Computed density and volume per atom of crystals that contain gallium

We calculate the density and volume per atom of 15 crystals that contain gallium with PBE, using VASP, and collect the results in the table below. The mean atomic mass does not come from the calculations. It follows from the formula.

| crystal | structure | mean atomic mass (u) | density (g/cm³) | volume per atom (Å³) |
|---|---|---|---|---|
| Ta4Ga | P6/mmm | 158.7 | 8.799 | 29.95 |
| GaTl2 | P4_2/nmc | 159.5 | 8.879 | 29.83 |
| Ga2SnSe | P-3m1 | 84.3 | 5.989 | 23.37 |
| Ga3BSb2 | P-4m2 | 77.2 | 5.532 | 23.19 |
| GaInO | P4mm | 66.8 | 4.928 | 22.53 |
| Ga3BAs4 | I-42m | 65.0 | 5.161 | 20.90 |
| Nb4Ga | Im-3m | 88.3 | 7.047 | 20.80 |
| GaIn3Sb2N2 | P3m1 | 85.7 | 6.866 | 20.73 |
| GaSe3 | Fm-3m | 76.7 | 6.228 | 20.44 |
| SmGaC | P4mm | 77.4 | 6.344 | 20.25 |
| Ga5N2 | P6/mmm | 53.8 | 4.670 | 19.13 |
| GaBiO2 | Cmmm | 77.7 | 7.134 | 18.08 |
| GaMo | R-3m | 82.8 | 8.745 | 15.73 |
| Ga2SnO2 | P3m1 | 58.0 | 6.209 | 15.52 |
| ScGa3N2 | P6/mmm | 47.0 | 5.801 | 13.46 |

Crystals with a higher density mostly have a higher mean atomic mass as well. SmGaC departs from this tendency. Its density is higher than that of Ga2SnSe (6.344 g/cm³ against 5.989 g/cm³), but its mean atomic mass is lower (77.4 u against 84.3 u).

We find Ga2SnSe less dense than SmGaC despite its heavier atoms. This follows from the volume per atom: 23.37 Å³ for Ga2SnSe and 20.25 Å³ for SmGaC. Because density divides the mean atomic mass by this volume, the extra room decides the outcome. Another exception concerns Ga2SnO2 and Ga3BSb2. The density of Ga2SnO2 reaches 6.209 g/cm³, while that of Ga3BSb2 is 5.532 g/cm³, but the mean atomic mass of Ga2SnO2 is lower at 58.0 u compared with 77.2 u for Ga3BSb2. Density is mean atomic mass over volume per atom. The atoms of Ga3BSb2 are heavier than those of Ga2SnO2, but they also take up more room, 23.19 Å³ against 15.52 Å³. This larger volume makes Ga3BSb2 the less dense crystal.